This table holds calculated work function and interlayer binding energy for 10 sheets that contain tellurium. The calculations used PBE+D3(BJ) and were run in GPAW 26.7.0.

```
crystal,form,work function (eV),binding energy of the two layers (J/m²)
ZrTe2,"turned 180°, Te over Te",4.847,0.321
VTe2,"turned 180°, Te over Te",4.528,0.370
HfTeS,"turned 180°, S over Hf",5.250,0.407
B2TeS2,"parallel, S over a deeper S",3.676,0.417
SnTe2,"parallel, Te over a deeper Te",4.927,0.467
HfTe2,"parallel, Te over a deeper Te",4.753,0.501
In2Te3,"parallel, Te over a deeper Te",5.186,0.506
TiTe2,"parallel, Te over a deeper Te",4.820,0.602
PtTe2,"parallel, Te over a deeper Te",4.278,0.738
Ge2P2Te,"parallel, P over P",4.949,1.117
```

Of the crystals in the table, HfTeS has the largest work function, at 5.250 eV, and B2TeS2 has the smallest work function, at 3.676 eV. I see no clear connection between the interlayer binding energy and the work function of these crystals.